# Comparing band gap and effective electron mass across crystals that contain hafnium

Below are 10 crystals that contain hafnium. Their band gap and effective electron mass come from calculations with PBE, run in VASP. Before these calculations, each structure had been relaxed with PBEsol. Keep in mind that the mean atomic mass is fixed by the formula. It is not an outcome of the calculations.

```
crystal	structure	mean atomic mass (u)	band gap (eV)	electron mass (mₑ)
ZrHf3O8	Amm2	62.89	4.392	0.866
Hf2SiSnO8	P-1	52.65	3.004	0.520
Hf2GeO6	Immm	58.40	0.899	0.530
MgHfTa2O8	P2	57.72	4.014	1.253
CeHfO4	P4/mmm	63.77	1.907	3.500
HfTiPb2O6	R3m	73.68	2.568	1.226
HfGe2SnO6	P4/m	53.85	1.647	0.361
HfO2	fluorite	70.16	3.840	0.833
ZrHf2N4	R3m	72.03	0.771	0.265
HfSn2N4	Pm	67.42	0.759	0.227
```

For the band gap, the two ends of the range are ZrHf3O8 and HfSn2N4. ZrHf3O8 sits at the top with 4.392 eV, and HfSn2N4 sits at the bottom with 0.759 eV. On the whole, a larger effective electron mass goes with a larger band gap in this table. A few crystals may not follow this. The tendency does not hold everywhere. Take CeHfO4 and ZrHf3O8. The effective electron mass of CeHfO4 is 3.500 mₑ and that of ZrHf3O8 is 0.866 mₑ, so CeHfO4 has the larger effective electron mass. Even so, the band gap of CeHfO4 is smaller than that of ZrHf3O8, 1.907 eV compared with 4.392 eV. Another exception is HfTiPb2O6 compared with HfO2. HfTiPb2O6 has the larger effective electron mass, 1.226 mₑ against 0.833 mₑ. Yet its band gap is smaller, 2.568 eV compared with 3.840 eV. The effective electron mass alone does not fix the band gap. Hf2SiSnO8 and Hf2GeO6 have a similar effective electron mass, 0.520 mₑ and 0.530 mₑ, and still a clearly different band gap, 3.004 eV and 0.899 eV.

PBE usually gives band gaps that are smaller than those found by measurement.